## Band gaps for a set of crystals of space group I-42d

This table holds calculated band gaps for 7 crystals of space group I-42d. The calculations used PW91 and were run in FLEUR. The geometries used here come from a prior PBEsol relaxation. Mean atomic mass comes from the chemical formula, not from the calculations.

```
crystal  band gap (eV)  mean atomic mass (u)
SiO2               5.9                  20.0
ZnGeP2             1.2                  50.0
ZnSiAs2            1.1                  60.8
ZnSnP2             0.8                  61.5
InAlSb2            0.6                  96.3
GaAgSe2            0.3                  83.9
TlCuSe2            0.0                 106.5
```

In most cases, the crystal with the larger band gap has the lower mean atomic mass. InAlSb2 and GaAgSe2 go against this tendency. InAlSb2 has the larger band gap of the two (0.6 eV against 0.3 eV). Yet its mean atomic mass is higher: 96.3 u against 83.9 u. For SiO2 the band gap is 5.9 eV, the largest value here. For TlCuSe2 it is 0.0 eV, the smallest value.